### The Young's modulus and bulk modulus of crystals of space group P4/mmm

Calculations with PBEsol in the unnamed plane-wave code give the Young's modulus and bulk modulus for each of the 11 crystals of space group P4/mmm in the table.

```
crystal    Young's modulus (GPa)  bulk modulus (GPa)
TiAl2Co                    225.1                 146
SrZn2Ag                     49.2                  50
Ti3Al2W                    170.9                 140
NiIrSn4                    105.8                 111
Ca3MgO4                    204.6                 120
ZrHfTi2N4                  447.1                 281
Al2CoNi                    190.0                 177
Ta5RuW4                    261.3                 268
W2F5                        88.2                 111
LaNdS2                     113.7                  82
Lu5Y2GaN8                  321.6                 179
```

Of the crystals in the table, ZrHfTi2N4 has the highest Young's modulus (447.1 GPa) and SrZn2Ag has the lowest Young's modulus (49.2 GPa). On the whole, the bulk modulus and the Young's modulus rise together: where the bulk modulus is higher, the Young's modulus is mostly higher too. Compare W2F5 with LaNdS2: the bulk modulus is higher for W2F5 (111 GPa) than for LaNdS2 (82 GPa), while the Young's modulus of W2F5 (88.2 GPa) is lower than that of LaNdS2 (113.7 GPa). This is an exception to the tendency.